Calculated net spin moments per atom for crystals that contain tin

I ran 20 crystals that contain tin through SIESTA at the LDA level. The table gives their net spin moments per atom. I didn't calculate the mean atomic mass. It's taken from the formula of each crystal.

| crystal | structure | net moment per atom (μB) | mean atomic mass (u) |
|---|---|---|---|
| ReSnS4 | P2_1/m | 0.00 | 72.19 |
| TiSnSeS3 | P3m1 | 0.00 | 56.95 |
| CoCuAgSn | F-43m | 0.00 | 87.26 |
| CdCuSn2O6 | R3 | 0.00 | 50.94 |
| ReSnSe4 | P2/m | 0.00 | 103.47 |
| CuSn3O4 | P4mm | 0.00 | 60.46 |
| VSn2Se3S3 | Cm | 0.03 | 69.05 |
| InNi3Au3Sn | Pmm2 | 0.05 | 125.06 |
| Ti2Si3Sn2C3 | R3m | 0.05 | 45.34 |
| VSn2Te3SeS2 | P3m1 | 0.14 | 90.47 |
| NbVSn2O8 | Immm | 0.15 | 42.44 |
| VSnSeS3 | P3m1 | 0.18 | 57.47 |
| V4Ge3Sn2C3 | P3m1 | 0.18 | 57.93 |
| TiSnH6 | Fm-3m | 0.20 | 21.58 |
| VMoSn2O8 | Imm2 | 0.20 | 42.69 |
| CoAu2Sn | P4mm | 0.21 | 142.90 |
| TiCo2Sn | Heusler | 0.32 | 71.11 |
| InCo3Au3Sn | Pmm2 | 0.55 | 125.15 |
| MnAg2SnS4 | I-42m | 0.56 | 64.70 |
| FeIr2Sn | Heusler | 0.89 | 139.75 |

Mean atomic mass and net spin moment per atom don't seem related here. Neither one tells you much about the other. InNi3Au3Sn and InCo3Au3Sn have nearly the same mean atomic mass, 125.06 u and 125.15 u. Their net spin moments per atom differ clearly: 0.05 μB against 0.55 μB.